# Density and volume per atom of crystals of four elements

Below you'll find the density and volume per atom of 11 crystals of four elements. Everything was calculated in VASP at the r2SCAN+rVV10 level. Just to be clear, the mean atomic mass comes from the formula, not from the calculations.

| crystal | density (g/cm³) | volume per atom (Å³) | mean atomic mass (u) |
|---|---|---|---|
| W4Te3Se2S3 (Pm) | 8.2 | 23.07 | 114.4 |
| Mg2ZnSn3O6 (Pm) | 5.1 | 15.44 | 47.2 |
| GeSb2Te2Se2 (R3m) | 6.1 | 28.51 | 104.2 |
| AlGaPN (P3m1) | 3.8 | 15.40 | 35.4 |
| Y3Sc2Ga3N8 (Cm) | 5.6 | 12.66 | 42.4 |
| W2Mo2Te5Se3 (P3m1) | 8.4 | 23.75 | 119.5 |
| MgGeSn4O6 (Pmm2) | 5.6 | 16.54 | 55.6 |
| ReMoTe3S (P3m1) | 8.1 | 23.82 | 116.2 |
| SnSb2TeSe3 (P1) | 6.0 | 28.67 | 103.8 |
| MgZn8CdSe10 (Pm) | 5.2 | 23.36 | 72.5 |
| BaPbNCl (Pmm2) | 6.1 | 26.68 | 98.5 |

Of all the crystals listed, W2Mo2Te5Se3 comes out with the highest density, 8.4 g/cm³, while AlGaPN has the lowest, 3.8 g/cm³. In most cases, a crystal with a higher density also has a higher mean atomic mass.

One exception is Y3Sc2Ga3N8 against MgZn8CdSe10: Y3Sc2Ga3N8 has the higher density (5.6 g/cm³ versus 5.2 g/cm³), but its mean atomic mass is lower, 42.4 u versus 72.5 u. Even though the atoms of MgZn8CdSe10 are heavier, it is the less dense of the two, because they take up more room: 23.36 Å³ per atom against 12.66 Å³ for Y3Sc2Ga3N8.